# Maximum shift of a host atom, outward shift of the neighbours and gap between filled and empty levels of point defects in crystals that contain tungsten

Here we give the maximum shift of a host atom, outward shift of the neighbours and gap between filled and empty levels of 8 point defects in crystals that contain tungsten. The values come from GFN1-xTB calculations in tblite 0.8.0.

| crystal | crystal structure | defect | max. shift of a host atom (Å) | mean outward shift of neighbours (Å) | gap between filled and empty levels (eV) |
|---|---|---|---|---|---|
| W2Mo2Se7S | P3m1 | W-on-Mo antisite (site 2 of 2), cell of 36 atoms | 0.036 | -0.034 | 1.0 |
| WMo3Se5S3 | P3m1 | S vacancy (site 1 of 3), cell of 35 atoms | 0.197 | -0.153 | 0.7 |
| W4TeS7 | P3m1 | S vacancy (site 7 of 7), cell of 35 atoms | 0.117 | -0.099 | 0.5 |
| W4SeS7 | Pm | S vacancy (site 1 of 7), cell of 23 atoms | 0.075 | -0.059 | 0.3 |
| WMoSe2S2 | Pm | W-on-Mo antisite (next to 1 S and 5 Se), cell of 24 atoms | 0.035 | -0.033 | 1.3 |
| WSe2 | P6_3/mmc | Se vacancy, cell of 23 atoms | 0.104 | -0.077 | 0.2 |
| W4Se5S3 | P3m1 | W vacancy (site 2 of 4), cell of 35 atoms | 0.105 | -0.024 | 0.0 |
| W3MoSe5S3 | P3m1 | Se vacancy (site 5 of 5), cell of 35 atoms | 0.169 | -0.129 | 0.4 |

Of all crystals here, the W vacancy in W4Se5S3 has the largest outward shift of the neighbours. Its value is -0.024 Å. The smallest outward shift of the neighbours belongs to the S vacancy in WMo3Se5S3, with -0.153 Å. Crystals with a larger outward shift of the neighbours mostly have a smaller maximum shift of a host atom. There are exceptions. The W-on-Mo antisite in W2Mo2Se7S and the W vacancy in W4Se5S3 are a counterexample. With -0.024 Å against -0.034 Å, the W vacancy in W4Se5S3 has the larger outward shift of the neighbours. But its maximum shift of a host atom is larger: 0.105 Å, against 0.036 Å for the W-on-Mo antisite in W2Mo2Se7S.